Using SevenNet 0.13.0 with SevenNet-l3i5+D3(BJ), I calculated the formation energy and volume per atom of 8 crystals of space group P-3m1, as listed below. I took the mean atomic mass directly from the formula, as it did not come out of the calculations.

| crystal | formation energy (eV/atom) | volume per atom (Å³) | mean atomic mass (u) |
|---|---|---|---|
| LaScF6 | -3.9919 | 14.819 | 37 |
| CeCuGeH | -0.5942 | 15.372 | 69 |
| Ga2TeSe | -0.4108 | 27.626 | 87 |
| LaScAl2O6 | -3.1855 | 11.777 | 33 |
| Zr2HfO6 | -3.4209 | 11.044 | 51 |
| CeCuSnH | -0.4788 | 17.342 | 81 |
| Al2Cd2Se5 | -0.6494 | 24.339 | 75 |
| ScGaIn2O6 | -2.1732 | 12.405 | 44 |

- Of all the crystals in the table, Ga2TeSe came out with the largest volume per atom, 27.626 Å³, while Zr2HfO6 came out with the smallest volume per atom, 11.044 Å³.
- Crystals with a larger volume per atom mostly had a higher mean atomic mass as well.
- This did not hold for LaScF6 compared with Zr2HfO6. With a larger volume per atom of 14.819 Å³ against 11.044 Å³, LaScF6 still had a lower mean atomic mass, 37 u against 51 u.
- Taking only the 3 crystals that contain oxygen, I got a mean volume per atom of 11.742 Å³. The others gave a mean of 19.900 Å³.

Calculations of this kind did not show whether all of these crystals can be made, and some of them exist only on paper.